Crystals that contain gold compared by Poisson's ratio, shear modulus, elastic constant C11 and elastic constant C13

Below are 13 crystals that contain gold with their Poisson's ratio, shear modulus, elastic constant C11 and elastic constant C13, as calculated using the unnamed code with PBEsol.

```
crystal     structure  Poisson's ratio  shear modulus (GPa)  C11 (GPa)  C13 (GPa)
AuPt             R-3m           0.3915                   54        341        176
CuAuPd2          P3m1           0.3669                   55        271        134
InNi2Au        P4/mmm           0.3256                   67        251        147
Zr2AuRhSn2        R3m           0.3021                   61        216         89
ScAuO2           R-3m           0.3666                   44        211        118
CoAuSn         I4/mmm           0.3953                   31        196        101
LaAuSi         P6_3mc           0.3026                   43        184         71
InAuPd2Sn        P3m1           0.3780                   34        179         89
CuAuSn2         P-6m2           0.3520                   30        121         60
InAuPdGe         P3m1           0.4419                   13        110        111
AuBi        NiAs type           0.3929                   21        109         67
Cs2AuPBr6      P4/mmm           0.2980                   14         74         15
CdAu2SnTe4      I-42m           0.3724                   14         61         45
```

Elastic constant C11 and shear modulus tend to rise together here, with some exceptions. Against the tendency, AuPt shows a higher elastic constant C11 than InNi2Au (341 GPa vs. 251 GPa), while its shear modulus is lower (54 GPa vs. 67 GPa). As a caveat, a calculation of this type cannot confirm that all of these crystals can be made. Some are known only on paper.